Crystals with the fluorite structure compared by density and lattice parameter a

For 11 crystals with the fluorite structure, we calculated the density and lattice parameter a with PBEsol, using VASP, and collect the results here. Unlike the other columns, the mean atomic mass follows directly from the formula.

| crystal | density (g/cm³) | a (Å) | mean atomic mass (u) |
|---|---|---|---|
| MgI2 | 4.53 | 7.41 | 92.7 |
| SnSe2 | 5.95 | 6.76 | 92.2 |
| CdSe2 | 6.25 | 6.60 | 90.1 |
| SnS2 | 4.66 | 6.39 | 60.9 |
| WSe2 | 9.82 | 6.14 | 113.9 |
| CaF2 | 3.25 | 5.42 | 26.0 |
| CdF2 | 6.37 | 5.39 | 50.1 |
| PbO2 | 10.47 | 5.33 | 79.7 |
| TcN2 | 7.46 | 4.81 | 41.7 |
| MgH2 | 1.67 | 4.72 | 8.8 |
| BeH2 | 1.21 | 3.92 | 3.7 |

The largest lattice parameter a in the table belongs to MgI2 (7.41 Å), the smallest to BeH2 (3.92 Å). On the whole, entries whose mean atomic mass is higher also show a larger lattice parameter a.

Compare WSe2 and SnSe2: WSe2 has the higher mean atomic mass, 113.9 u against 92.2 u, yet its lattice parameter a of 6.14 Å is smaller than the 6.76 Å found for SnSe2. Mean lattice parameter a: 6.50 Å for the 3 crystals that contain selenium, 5.42 Å for the others.